This table reports calculated Poisson's ratio and mean nearest-neighbour distance for 11 crystals of two elements. The calculations used PBE in Quantum ESPRESSO 7.5.

| crystal | structure | Poisson's ratio | mean nearest-neighbour distance (Å) |
|---|---|---|---|
| NbN | I4_1md | 0.2027 | 2.2245 |
| Ta2S5 | C2/m | 0.2950 | 2.3084 |
| NbP | rock salt | 0.2999 | 2.5350 |
| NiIr | P4/mmm | 0.2943 | 2.6019 |
| SiSn | zinc blende | 0.2327 | 2.6286 |
| NbAs | I4_1md | 0.2834 | 2.6332 |
| InAs | wurtzite | 0.2858 | 2.6707 |
| GaSb | zinc blende | 0.2386 | 2.6878 |
| GeTe | R3m | 0.2043 | 2.8488 |
| PbTe | rock salt | 0.2405 | 3.2813 |
| LaBi | rock salt | 0.2674 | 3.3306 |

The Poisson's ratio of NbP, 0.2999, is the highest Poisson's ratio in the set. At the other end lies NbN, with 0.2027. Sorting the crystals by Poisson's ratio does not produce any clear ordering in mean nearest-neighbour distance. For GaSb and PbTe, the Poisson's ratio is almost the same (0.2386 versus 0.2405), whereas the mean nearest-neighbour distance differs distinctly (2.6878 Å versus 3.2813 Å).